# Exercise: minimum direct gap and mean nearest-neighbour distance for a set of crystals of two elements

Consider the following 20 crystals of two elements. Their minimum direct gap and mean nearest-neighbour distance were calculated using VASP at the SCAN level, and the results are given in the table.

```
crystal     structure  minimum direct gap (eV)  mean nearest-neighbour distance (Å)
Ga2O3            R-3c                     3.66                               1.9298
MgSe         P4_2/mnm                     3.27                               2.5462
NbN            I4_1md                     0.85                               2.2163
BaCl2        fluorite                     6.08                               3.1681
In2Te3           Imm2                     0.52                               2.7689
RbCl        rock salt                     5.55                               3.2891
MgO         rock salt                     5.75                               2.0926
Si9Sn              Cm                     0.73                               2.3666
Na2Te    antifluorite                     2.64                               3.1394
SnSe2           Fd-3m                     0.73                               2.7175
ScN         rock salt                     1.28                               2.2468
SrSe        rock salt                     3.23                               3.1339
Zr3N4           Fd-3m                     1.14                               2.1336
MgTe         wurtzite                     3.09                               2.7924
CsI         CsCl type                     4.57                               3.9811
BaTe        rock salt                     2.34                               3.5261
GaN         NiAs type                     2.13                               2.1265
BeTe         wurtzite                     3.11                               2.4400
LaN         rock salt                     0.19                               2.6448
ZrC       zinc blende                     0.78                               2.2010
```

The mean nearest-neighbour distance does not follow the minimum direct gap in any obvious way here. No crystal in the table exceeds the mean nearest-neighbour distance of CsI, which is 3.9811 Å, and none falls below that of Ga2O3, which is 1.9298 Å.